Bulk modulus and mean nearest-neighbour distance of crystals that contain indium

Using UPET 0.3.1 with PET-OMat-S, we calculated the bulk modulus and mean nearest-neighbour distance for 6 crystals that contain indium. The table shows what came out.

```
crystal	structure	bulk modulus (GPa)	mean nearest-neighbour distance (Å)
In5BP6	Cm	66.59	2.319
ScAl6Ga3In2P12	P1	73.03	2.399
In3AsP2	C222_1	54.00	2.599
MgTiIn2S6	R3	70.23	2.485
In2CuAgSe4	Aem2	46.89	2.503
In5AsP3N	P1	61.55	2.438
```

In3AsP2 has the largest mean nearest-neighbour distance here, 2.599 Å, while In5BP6 has the smallest mean nearest-neighbour distance, 2.319 Å. On the whole, the mean nearest-neighbour distance goes down as the bulk modulus goes up: where the bulk modulus is higher, the mean nearest-neighbour distance tends to be smaller. ScAl6Ga3In2P12 and In5BP6 go against this. Although ScAl6Ga3In2P12 has the higher bulk modulus of the two, 73.03 GPa against 66.59 GPa, its mean nearest-neighbour distance is larger, 2.399 Å against 2.319 Å.